### Calculated densities of states near the Fermi level for crystals that contain aluminium

For 6 crystals that contain aluminium, the table reports the densities of states near the Fermi level. These are calculated values: GPAW 26.7.0 was used with LDA throughout. The geometries were not relaxed with the method used for the values here, but with r2SCAN+rVV10. The mean atomic mass needs no calculation. It is given by the formula of each crystal.

```
crystal            DOS within 0.2 eV of the Fermi level (states/eV per atom)  mean atomic mass (u)
AlP2N3 (Fmm2)                                                           0.15                 21.83
AlBP2 (P-3m1)                                                           0.30                 24.93
Al2B2SbN3 (P-6m2)                                                       0.46                 29.92
Al3GaSbN3 (P3m1)                                                        0.14                 39.31
Al2Ge2S5 (P-3m1)                                                        0.06                 39.95
AlPSe3 (R-3)                                                            0.57                 58.97
```

The density of states near the Fermi level ranges from 0.06 states/eV per atom for Al2Ge2S5 to 0.57 states/eV per atom for AlPSe3. The mean atomic mass does not follow the density of states near the Fermi level in any clear way here.